**Results for crystals of four elements, minimum direct gaps**

For 14 crystals of four elements, minimum direct gaps were computed with PBE, using SIESTA, and are collected below. Unlike the other columns, the mean atomic mass was not obtained from the calculations. It follows from the formula.

| crystal | structure | minimum direct gap (eV) | mean atomic mass (u) |
|---|---|---|---|
| HfSi4GeN8 | I-4 | 2.374 | 34 |
| Y2Sc2InN5 | C2/m | 1.292 | 45 |
| Sr2TaAlO6 | C2/m | 3.567 | 48 |
| YScInN3 | Imm2 | 1.508 | 48 |
| LaAl2BiO6 | I-42m | 2.436 | 50 |
| BaSc2HfO6 | R32 | 2.821 | 50 |
| Rb2TaNbO6 | P4/mmm | 1.771 | 54 |
| Sr3HfSn2O9 | P4/mmm | 1.593 | 55 |
| La2LuAlO6 | Pm | 3.625 | 58 |
| SrLa2SnO6 | R32 | 1.697 | 58 |
| Cs2NaYCl6 | Fm-3m | 5.014 | 59 |
| LiHf2BiO6 | C2/m | 3.195 | 67 |
| Mg3CdHg2Te6 | Pm | 0.813 | 113 |
| MgZnPb6Se8 | P2/m | 0.419 | 123 |

No clear relation between mean atomic mass and minimum direct gap shows up in this table. Cs2NaYCl6 has the largest minimum direct gap of the set, 5.014 eV, while the smallest minimum direct gap is that of MgZnPb6Se8, 0.419 eV.